Distance to the site's neighbours and gap between filled and empty levels computed for iron-doped crystals

Listed below are the distance to the site's neighbours and gap between filled and empty levels of 11 iron-doped crystals. All values were calculated with r2SCAN+rVV10 using the unnamed plane-wave code.

```
crystal     crystal structure                      defect  mean distance to neighbours (Å)  gap between filled and empty levels (eV)
BN                   P6_3/mmc  Fe-doped, cell of 48 atoms                            1.838                                     1.589
BaSnO3       cubic perovskite  Fe-doped, cell of 40 atoms                            1.991                                     0.000
Mo4Te4Se3S               P3m1  Fe-doped, cell of 48 atoms                            2.650                                     0.000
InSe                    P-6m2  Fe-doped, cell of 32 atoms                            2.778                                     0.000
RhP2                   P2_1/c  Fe-doped, cell of 36 atoms                            2.259                                     0.000
Ge3N4                  P6_3/m  Fe-doped, cell of 42 atoms                            1.854                                     0.146
SiC                    P6_3mc  Fe-doped, cell of 32 atoms                            1.898                                     0.768
CuSiO3                   Pmma  Fe-doped, cell of 40 atoms                            1.950                                     0.020
InGaZnO4                  R3m  Fe-doped, cell of 49 atoms                            1.955                                     1.309
HfO2                 P4_2/nmc  Fe-doped, cell of 48 atoms                            1.809                                     1.083
BaZrO3       cubic perovskite  Fe-doped, cell of 40 atoms                            2.007                                     0.000
```

For Fe-doped BN and Fe-doped Ge3N4, the distance to the site's neighbours is almost the same (1.838 Å, 1.854 Å), whereas the gap between filled and empty levels is clearly different (1.589 eV, 0.146 eV). The gap between filled and empty levels mostly decreases as the distance to the site's neighbours increases. This does not hold for Fe-doped InGaZnO4 and Fe-doped Ge3N4. The distance to the site's neighbours of Fe-doped InGaZnO4 is larger, 1.955 Å against 1.854 Å, while its gap between filled and empty levels is larger, 1.309 eV against 0.146 eV.